Calculated mean nearest-neighbour distance and band gap of single layers that contain tellurium

Listed here are 8 single layers that contain tellurium with their mean nearest-neighbour distance and band gap. The values come from calculations with TPSS, run in VASP 6.6.1.

| crystal | mean nearest-neighbour distance (Å) | band gap (eV) |
|---|---|---|
| PbBi2Te4 | 3.15 | 1.099 |
| BiSbTe3 | 3.07 | 0.824 |
| WTeSe | 2.61 | 1.448 |
| BiSb3Te4Se2 | 2.99 | 0.730 |
| WMoTe3Se | 2.64 | 1.168 |
| MnBi2Te4 | 3.00 | 0.881 |
| MoTeSe | 2.61 | 1.355 |
| GaInTe2 | 2.71 | 1.399 |

The mean nearest-neighbour distance and the band gap mostly move in opposite directions in this table. Compared with BiSb3Te4Se2, PbBi2Te4 has a larger mean nearest-neighbour distance, 3.15 Å against 2.99 Å. Even so, its band gap of 1.099 eV is larger than that of BiSb3Te4Se2, 0.730 eV.